Calculations with r2SCAN in GPAW provided the ionisation energy and minimum direct gap of the 10 films with (0001) faces in the table. Structural relaxation was carried out beforehand with PBE.

```
crystal          crystal structure                               film  ionisation energy (eV)  minimum direct gap (eV)
Ga2O3(0001)                   R-3c                              9.1 Å                     7.2                      3.3
Ge4F(0001)                       –   13 Å, H-capped, F at the surface                     7.2                      0.3
AlGaO3(0001)                     –             9 Å, Ga at the surface                     6.9                      4.2
Y2O3(0001)                   P-3m1                              5.9 Å                     6.7                      4.7
Ge4Cl(0001)                      –  13 Å, H-capped, Cl at the surface                     6.1                      0.3
Te(0001)                    P3_121                              6.0 Å                     5.8                      1.0
Ge4Br(0001)                      –  13 Å, H-capped, Br at the surface                     5.7                      0.3
Al2GaBiO6(0001)                  –             9 Å, Bi at the surface                     4.8                      4.1
Tl6TeO6(0001)                  R-3                             11.2 Å                     4.5                      2.0
Rb3Bi(0001)               P6_3/mmc                             17.4 Å                     2.1                      0.4
```

In this set of crystals, the minimum direct gap does not follow the ionisation energy in any clear way. For the 5 crystals that contain oxygen, the mean minimum direct gap is 3.7 eV. For the remaining crystals it is 0.5 eV.